## Notes on crystals with the rock-salt structure: bulk modulus, lattice parameter a and transverse speed of sound

The table below covers 8 crystals with the rock-salt structure. Its columns give the bulk modulus, lattice parameter a and transverse speed of sound. None of these values was measured. They come from SCAN calculations in VASP 6.6.1.

```
crystal  bulk modulus (GPa)  a (Å)  transverse speed of sound (km/s)
KI                       13  7.058                              1.49
PbTe                     44  6.500                              1.82
SnTe                     44  6.340                              2.15
PbSe                     54  6.149                              1.92
RbF                      32  5.611                              1.93
HfN                     292  4.497                              3.46
TaN                     362  4.383                              2.68
LiF                      86  3.973                              4.72
```

The transverse speed of sound and the lattice parameter a mostly move in opposite directions here. Where the transverse speed of sound is higher, the lattice parameter a is usually smaller. SnTe and PbSe break the pattern. SnTe has the higher transverse speed of sound, at 2.15 km/s against 1.92 km/s. Its lattice parameter a, 6.340 Å, is larger than the 6.149 Å of PbSe.